For 9 crystals of space group Fm-3m that contain oxygen, the density and lattice parameter a were calculated with PET-OMAD-S, using UPET 0.3.1. The results are collected in the table that follows. The mean atomic mass in the table is not a result of the calculations. It follows directly from the chemical formula.

```json
[
  {"crystal": "K2TaPO6", "density (g/cm³)": 6.120, "mean atomic mass (u)": 39, "a (Å)": 7.4834},
  {"crystal": "Sr2NbAlO6", "density (g/cm³)": 5.542, "mean atomic mass (u)": 39, "a (Å)": 7.7681},
  {"crystal": "Sr2ZrTiO6", "density (g/cm³)": 5.298, "mean atomic mass (u)": 41, "a (Å)": 8.0124},
  {"crystal": "Ca2ZnWO6", "density (g/cm³)": 5.898, "mean atomic mass (u)": 43, "a (Å)": 7.8246},
  {"crystal": "K2TaAsO6", "density (g/cm³)": 6.196, "mean atomic mass (u)": 43, "a (Å)": 7.7251},
  {"crystal": "K2TaSbO6", "density (g/cm³)": 6.279, "mean atomic mass (u)": 48, "a (Å)": 7.9608},
  {"crystal": "SrTi2PbO6", "density (g/cm³)": 6.782, "mean atomic mass (u)": 49, "a (Å)": 7.8106},
  {"crystal": "Ba2TaPO6", "density (g/cm³)": 7.189, "mean atomic mass (u)": 58, "a (Å)": 8.1343},
  {"crystal": "Ba2TiTaO6", "density (g/cm³)": 7.600, "mean atomic mass (u)": 60, "a (Å)": 8.0617}
]
```

Read row by row, the table suggests that the lattice parameter a mostly follows the mean atomic mass upward. The trend fails for SrTi2PbO6 against Sr2ZrTiO6: SrTi2PbO6 leads in mean atomic mass (49 u against 41 u), but its lattice parameter a is smaller (7.8106 Å against 8.0124 Å).

Those 3 crystals that contain potassium average 7.7231 Å in lattice parameter a, while the remaining ones average 7.9353 Å. The largest lattice parameter a in the table belongs to Ba2TaPO6 (8.1343 Å), the smallest to K2TaPO6 (7.4834 Å). The lattice parameter a increases without interruption in the series K2TaPO6 7.4834 Å, K2TaAsO6 7.7251 Å, K2TaSbO6 7.9608 Å, in which one element descends through its group.